Each of the 8 films with (110) faces in this table has its density of states near the Fermi level and maximum atomic spin moment given, calculated with PBEsol in FLEUR MaX-R8.1. The crystal structures were relaxed beforehand with PBE, a different method from the one used here.

| crystal | crystal structure | film | DOS within 0.2 eV of the Fermi level (states/eV per atom) | max. spin moment of an atom (μB) |
|---|---|---|---|---|
| Al2CoCu(110) | P4/mmm | 8.2 Å | 0.52 | 0.4 |
| Al2CoNi(110) | P4/mmm | 8.2 Å | 0.55 | 0.3 |
| FeNi(110) | P4/mmm | 5.3 Å | 1.03 | 3.0 |
| FeCoPt2(110) | Pmmm | 6.6 Å | 1.04 | 3.1 |
| Fe(110) | bcc | 12.0 Å | 1.08 | 2.6 |
| ZrCrRu2(110) | P4/mmm | 8.9 Å | 1.29 | 2.3 |
| AlFe(110) | CsCl type | 6.1 Å | 1.30 | 1.9 |
| YZr2Cu3(110) | – | 7 Å, Zr at the surface | 1.46 | 0.0 |

Knowing the maximum atomic spin moment of a crystal in this table tells us little about its density of states near the Fermi level. The density of states near the Fermi level ranges from 0.52 states/eV per atom for Al2CoCu(110) up to 1.46 states/eV per atom for YZr2Cu3(110).